### Results for films with (001) faces: density of states near the Fermi level and mean nearest-neighbour distance

Listed below are the density of states near the Fermi level and mean nearest-neighbour distance of 10 films with (001) faces, each of them calculated at the PBE level with CP2K 2026.2.

```
crystal         crystal structure                     film  DOS within 0.2 eV of the Fermi level (states/eV per atom)  mean nearest-neighbour distance (Å)
Ti2Zn(001)                 I4/mmm                    5.4 Å                                                       2.68                                2.730
NiIrGe(001)                P4/nmm                    6.1 Å                                                       1.26                                2.585
Ta2W4Mo3(001)                   –  14 Å, Ta at the surface                                                       0.91                                2.723
Ta3In(001)                      –  13 Å, In at the surface                                                       0.76                                2.857
WGe2(001)                  I4/mmm                   12.3 Å                                                       0.75                                2.706
NiS2(001)                    Pa-3                   11.0 Å                                                       0.73                                2.178
WSiGe(001)                      –  12 Å, Ge at the surface                                                       0.42                                2.610
CoNi3Si4(001)                   –  11 Å, Co at the surface                                                       0.38                                2.269
Nb2Ge3O10(001)                  –   7 Å, Nb at the surface                                                       0.35                                1.903
Zr2Hf3C5(001)                   –  12 Å, Zr at the surface                                                       0.15                                2.280
```

The highest density of states near the Fermi level in the table is found for Ti2Zn(001), namely 2.68 states/eV per atom, and the lowest for Zr2Hf3C5(001), namely 0.15 states/eV per atom. Looking across the table, the density of states near the Fermi level is mostly higher where the mean nearest-neighbour distance is larger, even if this does not hold for every pair of crystals. Ta3In(001) runs against this tendency: its mean nearest-neighbour distance of 2.857 Å is larger than that of NiIrGe(001) (2.585 Å), yet its density of states near the Fermi level, 0.76 states/eV per atom, is lower than the 1.26 states/eV per atom found for NiIrGe(001). The comparison of Zr2Hf3C5(001) with NiS2(001) gives a further exception. Here the larger mean nearest-neighbour distance belongs to Zr2Hf3C5(001) (2.280 Å, against 2.178 Å for NiS2(001)), while the density of states near the Fermi level of Zr2Hf3C5(001), at 0.15 states/eV per atom, is lower than the 0.73 states/eV per atom found for NiS2(001). Although the mean nearest-neighbour distance of Ti2Zn(001) (2.730 Å) is almost identical to that of WGe2(001) (2.706 Å), the two differ markedly in density of states near the Fermi level, with 2.68 states/eV per atom against 0.75 states/eV per atom.